**Exercise on crystals of space group P-6m2: densities of states near the Fermi level**

Using VASP 6.6.1 at the r2SCAN level, we computed the densities of states near the Fermi level of 9 crystals of space group P-6m2. The table collects these results. The structures used here were not relaxed with the same method: they had been relaxed with PBE beforehand. The column with the mean atomic mass comes straight from the formula, not from the calculations.

```
crystal   mean atomic mass (u)  DOS within 0.2 eV of the Fermi level (states/eV per atom)
ZrWN2                     75.8                                                      0.386
TaNbC2                    74.5                                                      0.353
TaW2N3                    98.4                                                      0.452
W2MoN3                    84.3                                                      0.535
Y2MgGeS6                  46.7                                                      0.424
ZrCrN2                    42.8                                                      0.330
MgHfHg6                  175.8                                                      0.460
ZrMoN2                    53.8                                                      0.407
Na6GeO                    28.3                                                      0.302
```

In most cases, the crystal with the higher mean atomic mass also has the higher density of states near the Fermi level. The tendency does not hold for ZrWN2 and Y2MgGeS6. The mean atomic mass of ZrWN2 is higher, 75.8 u against 46.7 u, but its density of states near the Fermi level, 0.386 states/eV per atom, is lower than that of Y2MgGeS6, 0.424 states/eV per atom. No crystal in the table exceeds W2MoN3 in density of states near the Fermi level (0.535 states/eV per atom), and none falls below Na6GeO (0.302 states/eV per atom). The 3 crystals that contain tungsten have a mean density of states near the Fermi level of 0.458 states/eV per atom, the others one of 0.379 states/eV per atom.